### Table of effective hole mass, effective electron mass and mean nearest-neighbour distance for crystals of three elements

For 13 crystals of three elements we calculated the effective hole mass, effective electron mass and mean nearest-neighbour distance with r2SCAN, using the unnamed code, and the results are collected in the following table.

| crystal | hole mass (mₑ) | electron mass (mₑ) | mean nearest-neighbour distance (Å) |
|---|---|---|---|
| SrTe2O6 (Cmcm) | 2.23 | 1.2 | 1.999 |
| La2Si2O7 (P2_1/m) | 1.88 | 0.9 | 1.758 |
| Lu4S5O (C2) | 0.99 | 0.8 | 2.456 |
| BeAl2O4 (P2_1/m) | 2.33 | 0.4 | 1.702 |
| CsPbF3 (cubic perovskite) | 0.36 | 0.4 | 2.616 |
| Al6As5P (P3m1) | 0.35 | 0.4 | 2.434 |
| Si3Ge3N8 (Pm) | 1.29 | 0.4 | 1.758 |
| Ca2TaN3 (C2/m) | 0.55 | 0.4 | 2.214 |
| Sc5InN6 (P2/m) | 0.48 | 0.3 | 2.240 |
| Al6Sb5P (Pmm2) | 0.28 | 0.3 | 2.574 |
| Ag5BrCl4 (I4/mmm) | 0.56 | 0.3 | 2.745 |
| RbPbI3 (cubic perovskite) | 0.15 | 0.2 | 3.430 |
| MgZn3Se4 (Cm) | 0.40 | 0.1 | 2.466 |

Of the crystals in the table, RbPbI3 has the largest mean nearest-neighbour distance, at 3.430 Å, and BeAl2O4 has the smallest mean nearest-neighbour distance, at 1.702 Å. On the whole, the effective hole mass goes down as the mean nearest-neighbour distance goes up: where the mean nearest-neighbour distance is larger, the effective hole mass tends to be smaller. Ag5BrCl4 and Al6As5P go against this. Although Ag5BrCl4 has the larger mean nearest-neighbour distance of the two, 2.745 Å against 2.434 Å, its effective hole mass is larger, 0.56 mₑ against 0.35 mₑ.